Comparing crystals of space group P3m1 by volume per atom and minimum direct gap

For 10 crystals of space group P3m1, the table gives the volume per atom and minimum direct gap as calculated with PBE. The calculations were run in Quantum ESPRESSO 7.5. No calculation is involved in the mean atomic mass, which is obtained from the formula.

| crystal | mean atomic mass (u) | volume per atom (Å³) | minimum direct gap (eV) |
|---|---|---|---|
| Si4SnC5 | 29 | 11.6 | 2.22 |
| ZrHfGeO6 | 49 | 10.5 | 2.25 |
| Mg3CdS4 | 39 | 23.8 | 2.24 |
| ZnCd2TeSe2 | 96 | 29.7 | 0.47 |
| ScAl3B2N6 | 19 | 9.7 | 3.10 |
| MgZn5O6 | 37 | 12.3 | 1.00 |
| Sc2SeC | 45 | 21.4 | 1.16 |
| YGa2N3 | 45 | 13.9 | 1.33 |
| LaYS3 | 65 | 25.2 | 2.25 |
| CdGePN | 58 | 18.7 | 0.38 |

The largest volume per atom in the table belongs to ZnCd2TeSe2 (29.7 Å³), and the smallest to ScAl3B2N6 (9.7 Å³). In this table, a larger volume per atom mostly goes along with a higher mean atomic mass.

This does not hold for Mg3CdS4 and ZrHfGeO6. Although Mg3CdS4 has the larger volume per atom of the two (23.8 Å³ against 10.5 Å³), its mean atomic mass is lower, at 39 u against 49 u. Taken together, the 3 crystals in the table that contain cadmium have a mean volume per atom of 24.1 Å³. For the other crystals, the mean is 14.9 Å³.